Crystals with the rock-salt structure: formation energy and Fermi velocity

The table covers 11 crystals with the rock-salt structure. Its columns give the formation energy and Fermi velocity, computed with WC in GPAW.

<table>
<tr><th>crystal</th><th>formation energy (eV/atom)</th><th>mean Fermi velocity (×10⁵ m/s)</th></tr>
<tr><td>CdO</td><td>−1.055</td><td>2.287</td></tr>
<tr><td>VH</td><td>−0.229</td><td>3.034</td></tr>
<tr><td>CoH</td><td>−0.049</td><td>3.536</td></tr>
<tr><td>YHg</td><td>−0.343</td><td>3.893</td></tr>
<tr><td>VN</td><td>−1.106</td><td>4.414</td></tr>
<tr><td>GeC</td><td>1.147</td><td>6.947</td></tr>
<tr><td>AlAs</td><td>−0.243</td><td>7.546</td></tr>
<tr><td>TaC</td><td>−0.676</td><td>9.525</td></tr>
<tr><td>ZrN</td><td>−1.949</td><td>10.414</td></tr>
<tr><td>BP</td><td>0.567</td><td>10.943</td></tr>
<tr><td>SiSn</td><td>0.270</td><td>12.886</td></tr>
</table>

The Fermi velocity says little about the formation energy here. The two do not follow each other in any clear way. Of all the crystals here, GeC has the highest formation energy: 1.147 eV/atom. At the other end sits ZrN, with −1.949 eV/atom.